The table lists 11 crystals of two elements with their Poisson's ratio and Debye temperature. We calculate all values with EAM in LAMMPS 22 Jul 2025.

| crystal | structure | Poisson's ratio | elastic Debye temperature (K) |
|---|---|---|---|
| WMo | P4/mmm | 0.2929 | 407 |
| CoCu | Cmmm | 0.3088 | 388 |
| Ni5Pd | P-3m1 | 0.3175 | 376 |
| Al5Co | P4/mmm | 0.3192 | 417 |
| Ag3Au | P4/mmm | 0.3674 | 208 |
| FePd4 | R-3m | 0.3699 | 302 |
| Fe4Co3 | R-3m | 0.3724 | 319 |
| Ta7Ni6 | R-3m | 0.3750 | 232 |
| Fe5Cu3 | I4/mmm | 0.3758 | 293 |
| Pd3Pt | Cu3Au type | 0.3842 | 279 |
| MgAu3 | Cu3Au type | 0.4014 | 178 |

MgAu3 shows the lowest Debye temperature, 178 K. Al5Co shows the highest, 417 K. Crystals with a higher Poisson's ratio mostly have a lower Debye temperature.

Ag3Au has a Poisson's ratio of 0.3674 and a Debye temperature of 208 K. Fe5Cu3 has a higher Poisson's ratio, 0.3758. Its Debye temperature, 293 K, is nonetheless higher. This pair goes against the trend. We see the same break with Al5Co and CoCu. For Al5Co, the Poisson's ratio is 0.3192 and the Debye temperature is 417 K. For CoCu, the Poisson's ratio is 0.3088 and the Debye temperature is 388 K. So Al5Co has the higher Poisson's ratio, yet its Debye temperature is higher. The 3 crystals that contain cobalt have a mean Debye temperature of 375 K. The others have a mean of 284 K.